We ran r2SCAN calculations in the unnamed plane-wave code for 10 crystals of space group P2_1 that contain nitrogen. The table gives the resulting lattice parameter b, band gap and lattice parameter c for each of them.

| crystal | b (Å) | band gap (eV) | c (Å) |
|---|---|---|---|
| SiGeN2O | 4.98 | 4.5 | 5.373 |
| TiSiN2O | 5.02 | 2.8 | 5.652 |
| ZrSiN2O | 5.04 | 3.7 | 5.986 |
| HfSiN2O | 5.06 | 4.2 | 5.934 |
| Mg2SiGeN4 | 5.07 | 4.1 | 6.535 |
| Mg2SiSnN4 | 5.13 | 2.8 | 6.712 |
| AlGaIn2N4 | 5.35 | 1.2 | 6.746 |
| Zn2SiGeN4 | 6.29 | 2.8 | 5.391 |
| ZnH4SeN2 | 6.45 | 3.0 | 7.196 |
| ZnTeH4N2 | 6.93 | 2.8 | 7.384 |

In most cases, the crystal with the larger lattice parameter c also has the larger lattice parameter b. This does not hold for ZrSiN2O and Zn2SiGeN4. The lattice parameter c of ZrSiN2O is larger (5.986 Å against 5.391 Å), but its lattice parameter b of 5.04 Å is smaller than the 6.29 Å of Zn2SiGeN4. The series TiSiN2O 5.02 Å, ZrSiN2O 5.04 Å, HfSiN2O 5.06 Å shows a steady rise in the lattice parameter b as the element moves down the group.